### Table: density of states near the Fermi level and bulk modulus, crystals that contain titanium

Calculated density of states near the Fermi level and bulk modulus for 8 crystals that contain titanium (PBEsol, the unnamed code).

| crystal | DOS within 0.2 eV of the Fermi level (states/eV per atom) | bulk modulus (GPa) |
|---|---|---|
| HfTi2N2O (I4mm) | 0.46 | 260 |
| Hf2TiTaN4 (I-4m2) | 0.39 | 303 |
| Ti3NbN4 (Cmmm) | 0.42 | 309 |
| TiVGe2 (Imm2) | 0.69 | 143 |
| Ti3AlN4 (R-3m) | 0.37 | 286 |
| ZrTi2WSi4 (I-4m2) | 0.55 | 139 |
| Ti2ZnSn (Pmmm) | 0.76 | 118 |
| HfTi2TaN4 (Pmm2) | 0.41 | 301 |

Of all entries, Ti2ZnSn shows the highest density of states near the Fermi level (0.76 states/eV per atom) and Ti3AlN4 the lowest (0.37 states/eV per atom). There is a general tendency here for a higher bulk modulus to go with a lower density of states near the Fermi level.

Ti3NbN4 goes against this: its bulk modulus is higher than that of Ti3AlN4 (309 GPa against 286 GPa), yet its density of states near the Fermi level of 0.42 states/eV per atom is higher than the 0.37 states/eV per atom of Ti3AlN4. Taking only the 5 crystals that contain nitrogen gives a mean density of states near the Fermi level of 0.41 states/eV per atom. All other entries give 0.67 states/eV per atom.